Computed minimum optical phonon frequency and longitudinal speed of sound across crystals that contain aluminium

Below are 10 crystals that contain aluminium. For each, the table gives minimum optical phonon frequency and longitudinal speed of sound, calculated with PET-OMat-S in UPET 0.3.1.

```
crystal     structure  min. optical phonon at Γ (cm⁻¹)  longitudinal speed of sound (km/s)
Al4NiRhRu2       R-3m                              147                               6.672
ScAl2BiO6          R3                              133                               6.667
Al3Ni2Ru       P4/mmm                              128                               6.605
AlGaPN         Pmc2_1                              107                               7.344
TaAlCoPt         P4mm                               94                               4.994
Al4Ni4CuIr         Cm                               90                               5.496
Al3Ni12Hg      P4/mmm                               69                               5.577
TaNbAlMo3        Cmm2                               43                               5.282
AlSb             Pa-3                               43                               4.146
Na2AlGaTe4         Pc                               26                               2.834
```

Longitudinal speed of sound and minimum optical phonon frequency tend to move together. Where the longitudinal speed of sound is higher, the minimum optical phonon frequency is mostly higher. One exception is AlGaPN compared with ScAl2BiO6. The longitudinal speed of sound of AlGaPN is higher (7.344 km/s against 6.667 km/s). Its minimum optical phonon frequency, 107 cm⁻¹, is still lower than the 133 cm⁻¹ of ScAl2BiO6.